### Calculated density, transverse speed of sound and volume per atom for crystals of four elements

The table below lists the density, transverse speed of sound and volume per atom of 8 crystals of four elements, all calculated with MACE-MPA-0+D3(BJ) in MACE 0.3.16.

```
crystal,structure,density (g/cm³),transverse speed of sound (km/s),volume per atom (Å³)
Ce2AlGaO6,R-3,7.0,3.33,11.16
GePbN2O,Cm,6.6,1.69,16.33
Y2TaNbO8,C2,6.4,3.26,12.50
YScInN3,Imm2,6.3,4.27,12.76
KNaTa2O6,R3,6.1,2.56,14.16
Mg2ZnCdO4,R3m,5.8,3.65,10.45
Ga2In2Sb3As,R3m,5.6,1.96,30.22
K2LaAlTe4,C2/m,4.7,1.89,33.44
```

The transverse speed of sound is highest for YScInN3 and lowest for GePbN2O, with values of 4.27 km/s and 1.69 km/s respectively. In general, the transverse speed of sound falls as the volume per atom rises, though not in every case. YScInN3 and Ce2AlGaO6 run counter to this tendency. YScInN3 has the larger volume per atom of the two, 12.76 Å³ against 11.16 Å³, but a higher transverse speed of sound, 4.27 km/s against 3.33 km/s.